# Mean nearest-neighbour distance, density and Young's modulus of crystals that contain oxygen

This table gives mean nearest-neighbour distance, density and Young's modulus for 8 crystals that contain oxygen, all values calculated with PET-OMat-S in UPET.

| crystal | structure | mean nearest-neighbour distance (Å) | density (g/cm³) | Young's modulus (GPa) |
|---|---|---|---|---|
| Cu2WSnO6 | R-3 | 1.99 | 7.63 | 206 |
| W2TeO9 | P4/mmm | 1.92 | 6.21 | 317 |
| ZrO2 | P2_1/c | 2.10 | 5.67 | 214 |
| Ti3TaO8 | Cmmm | 1.99 | 5.65 | 264 |
| MgCd2Co3O6 | Cm | 2.03 | 5.26 | 76 |
| Sr2MnO3 | C2/c | 2.19 | 4.67 | 84 |
| Cr3SiO8 | Pmmm | 1.86 | 4.55 | 266 |
| Mg3MnO4 | C2/m | 2.13 | 3.94 | 237 |

W2TeO9 has the highest Young's modulus in the table, at 317 GPa, and MgCd2Co3O6 the lowest, at 76 GPa. The mean nearest-neighbour distance broadly runs against the Young's modulus: crystals whose Young's modulus is higher mostly have a smaller mean nearest-neighbour distance. Although the Young's modulus of Mg3MnO4 is higher than that of Cu2WSnO6 (237 GPa against 206 GPa), its mean nearest-neighbour distance is larger (2.13 Å against 1.99 Å).